### Computed Fermi velocity and density of states near the Fermi level of crystals with the Heusler structure

This table holds calculated Fermi velocity and density of states near the Fermi level for 13 crystals with the Heusler structure. The calculations used PBEsol and were run in FLEUR MaX-R8.1. The geometries come from a prior relaxation carried out with r2SCAN. Unlike the other columns, the mean atomic mass follows from the formula alone and needs no calculation.

| crystal | mean Fermi velocity (×10⁵ m/s) | DOS within 0.2 eV of the Fermi level (states/eV per atom) | mean atomic mass (u) |
|---|---|---|---|
| Li2CuSb | 6.41 | 0.3 | 49.80 |
| MnAlNi2 | 4.22 | 0.7 | 49.83 |
| TiGaNi2 | 2.85 | 0.8 | 58.74 |
| LiZn2Rh | 8.64 | 0.3 | 60.15 |
| ZrAlCu2 | 7.04 | 0.3 | 61.32 |
| Ti2NiMo | 3.38 | 0.5 | 62.59 |
| ScNi2Sn | 3.75 | 0.6 | 70.26 |
| MnPd2Sn | 6.53 | 0.5 | 96.62 |
| MgIr2Si | 3.18 | 0.4 | 109.21 |
| Cu2AuSn | 10.81 | 0.3 | 110.69 |
| MnPt2Sn | 6.61 | 0.5 | 140.95 |
| NiAu2Sn | 5.58 | 0.6 | 142.84 |
| CoAu2Sn | 2.27 | 1.3 | 142.90 |

The Fermi velocity is highest for Cu2AuSn (10.81 ×10⁵ m/s) and lowest for CoAu2Sn (2.27 ×10⁵ m/s). Where the density of states near the Fermi level is higher, the Fermi velocity is mostly lower. The tendency does not hold for NiAu2Sn and MgIr2Si. With 0.6 states/eV per atom against 0.4 states/eV per atom, NiAu2Sn has the higher density of states near the Fermi level, but its Fermi velocity, 5.58 ×10⁵ m/s, is higher than that of MgIr2Si, 3.18 ×10⁵ m/s. Crystals that contain copper (3 of them) average 8.09 ×10⁵ m/s in Fermi velocity, while the others average 4.70 ×10⁵ m/s.